### Computed Fermi velocity and density of states near the Fermi level of crystals of two elements

Below are the Fermi velocity and density of states near the Fermi level of 7 crystals of two elements. None of these numbers are measured. They come from PBEsol+SOC calculations done in GPAW. All structures used here come from an earlier relaxation with PBEsol. The average atomic mass is just a consequence of the composition, so it is not an output of the calculations.

| crystal | mean Fermi velocity (×10⁵ m/s) | DOS within 0.2 eV of the Fermi level (states/eV per atom) | mean atomic mass (u) |
|---|---|---|---|
| Al3Au (Cu3Au type) | 11.89 | 0.37 | 69.5 |
| Cu3Sn (Cu3Au type) | 10.80 | 0.28 | 77.3 |
| Cr3Mo (Cmmm) | 4.80 | 0.76 | 63.0 |
| ZrN (NiAs type) | 4.62 | 0.37 | 52.6 |
| LaPd2 (P6/mmm) | 4.05 | 0.63 | 117.2 |
| PtRh (P4/mmm) | 3.75 | 1.57 | 149.0 |
| AuPd2 (Immm) | 3.04 | 1.25 | 136.6 |

The highest Fermi velocity in the table belongs to Al3Au (11.89 ×10⁵ m/s), and the lowest to AuPd2 (3.04 ×10⁵ m/s). Crystals with a higher density of states near the Fermi level tend to have a lower Fermi velocity, though this is a tendency rather than a strict rule. Al3Au and Cu3Sn are a case where the trend breaks. Although Al3Au has the higher density of states near the Fermi level, at 0.37 states/eV per atom versus 0.28 states/eV per atom, its Fermi velocity is higher, at 11.89 ×10⁵ m/s versus 10.80 ×10⁵ m/s.